Change in volume per atom, distance to the site's neighbours and maximum gap near the Fermi level of point defects in crystals that contain calcium

This file covers 11 point defects in crystals that contain calcium. Their change in volume per atom, distance to the site's neighbours and maximum gap near the Fermi level are results of calculations with PBEsol in the unnamed plane-wave code, not measured values.

| crystal | crystal structure | defect | change in volume (%) | mean distance to neighbours (Å) | max. gap near the Fermi level (eV) |
|---|---|---|---|---|---|
| CaTiGeO5 | C2/c | Pb-doped, cell of 32 atoms | 3.4 | 2.0351 | 1.94 |
| CaO2 | C2/c | Na-doped, cell of 54 atoms | 0.2 | 2.4540 | 3.03 |
| CaF2 | fluorite | Cd-doped, cell of 48 atoms | -0.1 | 2.3424 | 6.17 |
| CaS | rock salt | 12.5% Bi | 5.8 | 2.9889 | 1.02 |
| Ca2SiO4 | I4/mmm | 2.78% Se | 4.6 | 2.2042 | 3.66 |
| Ca4GeN4 | P2_1/c | Al-doped, cell of 36 atoms | -0.1 | 1.9203 | 1.36 |
| CaHgSO | P6_3mc | Sc-doped, +1.6% biaxial strain in the (0001) plane, cell of 32 atoms | -0.3 | 2.0321 | 0.68 |
| Sr2Ca2BiSbO | I4mm | P-doped, cell of 35 atoms | -1.9 | 3.2244 | 0.72 |
| CaO | rock salt | Ge-doped, cell of 54 atoms | 3.4 | 2.6367 | 1.47 |
| CaZnO2 | P3m1 | Cu-doped, cell of 48 atoms | -1.7 | 2.0330 | 0.82 |
| CaC2 | C2/m | Si-doped, cell of 72 atoms | 0.6 | 1.6933 | 0.77 |

P-doped Sr2Ca2BiSbO shows the largest distance to the site's neighbours in the set, 3.2244 Å, while Si-doped CaC2 shows the smallest, 1.6933 Å. No systematic connection between the maximum gap near the Fermi level and the distance to the site's neighbours is apparent in these data.